VASP calculations with PBE+D3(BJ) give the formation energy, minimum direct gap and volume per atom listed here for 11 crystals of four elements. Unlike the other columns, mean atomic mass needs no calculation beyond the formula.

\begin{tabular}{lrrrrr}
\hline
crystal & structure & formation energy (eV/atom) & minimum direct gap (eV) & volume per atom (Å³) & mean atomic mass (u) \\
\hline
Pt2SnSe3S3 & Cm & -0.4244 & 0.815 & 20.64 & 94 \\
TaGaAs2Br2 & Pm & -0.3895 & 0.759 & 22.92 & 93 \\
Sc2HgTe2S2 & R3m & -0.8846 & 0.787 & 28.25 & 87 \\
Mg2CdSn3O6 & P4mm & -1.5338 & 0.790 & 15.67 & 51 \\
CuBiSbCl & P3m1 & -0.1240 & 0.678 & 29.41 & 107 \\
Ga3In5Se6S2 & P3m1 & -0.5181 & 0.523 & 26.78 & 83 \\
HfSn4Se2S8 & P3m1 & -0.7193 & 1.112 & 22.96 & 71 \\
AlInAsP & P3m1 & -0.2856 & 0.802 & 24.04 & 62 \\
AuBiH4O4 & P2/m & -0.8560 & 2.603 & 11.50 & 47 \\
ZnCdTeSe & Pmm2 & -0.3038 & 0.443 & 25.48 & 96 \\
Sb3AsTe5S & R3m & -0.1158 & 0.322 & 28.84 & 111 \\
\hline
\end{tabular}

Where the minimum direct gap is larger, the volume per atom is usually smaller. An exception: HfSn4Se2S8 has a larger minimum direct gap than Mg2CdSn3O6 (1.112 eV against 0.790 eV), while its volume per atom is larger (22.96 Å³ against 15.67 Å³). The tendency also fails for Sc2HgTe2S2 and ZnCdTeSe. With 0.787 eV against 0.443 eV, Sc2HgTe2S2 has the larger minimum direct gap, while its volume per atom is larger: 28.25 Å³ against 25.48 Å³.